For 7 crystals of space group I-4m2, the band gaps shown below come from calculations with optB86b-vdW, run in VASP. Structural relaxation was done beforehand, with PBEsol. The mean atomic mass is not a result of the calculations. It follows directly from the chemical formula.

```
crystal,mean atomic mass (u),band gap (eV)
Hg3Pb2Se5,141,0.37
Hg3Pb2S5,118,0.58
Ca4SbBr2N,57,1.37
Mo2BC,54,0.00
Si2Ge3Sn,65,0.20
Hg3Pb2Te5,165,0.44
TaNbB2O8,35,3.03
```

Knowing the mean atomic mass of a crystal here says little about its band gap. Looking at band gap alone, TaNbB2O8 leads with 3.03 eV, and Mo2BC trails with 0.00 eV. In the series Hg3Pb2S5 0.58 eV, Hg3Pb2Se5 0.37 eV, Hg3Pb2Te5 0.44 eV, only one element changes, moving down its group, yet the band gap neither rises nor falls all the way.